Table of net spin moment per atom, work function and surface energy for films with (001) faces

We calculated the net spin moment per atom, work function and surface energy of 8 films with (001) faces. The method was PBE, and the program was VASP 6.6.1. The results are in the table.

```
crystal        crystal structure    film  net moment per atom (μB)  work function (eV)  surface energy (J/m²)
Fe(001)                      bcc  14.2 Å                       2.4                 3.9                   2.52
Fe2Co3(001)               I4/mmm  14.2 Å                       2.1                 4.1                   2.34
Co(001)                    Fd-3m   6.0 Å                       1.8                 4.3                   2.36
AlCo2Cu2(001)             I4/mmm   7.3 Å                       0.3                 4.4                   1.53
Fe2Ru(001)                  Fmmm   6.2 Å                       2.1                 4.7                   2.54
FeNi(001)                   P2/m  22.6 Å                       1.7                 4.9                   1.97
Ni(001)                      fcc  21.1 Å                       0.6                 4.9                   2.22
CoNiPt(001)                 P2/m   6.4 Å                       1.0                 5.0                   1.35
```

Of all the crystals, Fe(001) reached the largest net spin moment per atom: 2.4 μB. AlCo2Cu2(001) had the smallest net spin moment per atom: 0.3 μB. We saw a tendency in the table. Where the net spin moment per atom was larger, the surface energy was mostly higher too. The tendency failed for Fe(001) and Fe2Ru(001). Fe(001) had a larger net spin moment per atom (2.4 μB against 2.1 μB). But its surface energy of 2.52 J/m² was lower than the 2.54 J/m² of Fe2Ru(001). Among the crystals that contain iron, 4 in all, the net spin moment per atom averaged 2.1 μB. The remaining crystals averaged 0.9 μB.